For 13 crystals of space group P1, the formation energy, density and mean nearest-neighbour distance were calculated with SevenNet-l3i5 using SevenNet, and the results are collected in the table below. Mean atomic masses are included for reference. They are fixed by the composition and do not come from the calculations.

```
crystal        formation energy (eV/atom)  density (g/cm³)  mean atomic mass (u)  mean nearest-neighbour distance (Å)
Zr7HfO16                          -3.3646              6.1                    45                               2.1307
LaScTaNbO8                        -3.0715              6.3                    49                               1.9785
LuYAl6O12                         -3.0654              4.6                    31                               1.8394
YAl6GaO12                         -2.8585              4.0                    26                               1.8246
TaAlO4                            -2.8419              5.9                    45                               1.8349
MgZnCdO3                          -1.6757              5.0                    42                               2.0332
Mg2Zn4CdSnO8                      -1.5792              5.1                    42                               2.0283
Ge2SnS2O4                         -1.1019              3.8                    44                               1.8865
Mg4Hf2SiGeN8                      -1.0622              5.3                    42                               1.9376
SiGe2CN4O2                        -0.6071              4.0                    27                               1.5884
AlGa3TeSeS2                       -0.5188              3.9                    63                               2.3923
Mg2Zn2Si4P5N3                     -0.4979              3.1                    31                               2.0148
Al5Ga7C3                           0.2179              3.7                    44                               2.0813
```

There is a general tendency for the formation energy to be lower where the density is higher, although the pattern is not strict. An exception is Mg4Hf2SiGeN8 compared with YAl6GaO12: although the density of Mg4Hf2SiGeN8 is higher (5.3 g/cm³ against 4.0 g/cm³), its formation energy is higher (-1.0622 eV/atom against -2.8585 eV/atom). The highest density in the table belongs to LaScTaNbO8 (6.3 g/cm³). The lowest density belongs to Mg2Zn2Si4P5N3 (3.1 g/cm³). Calculations of this kind do not show whether all of these crystals can be made, and some exist only on paper.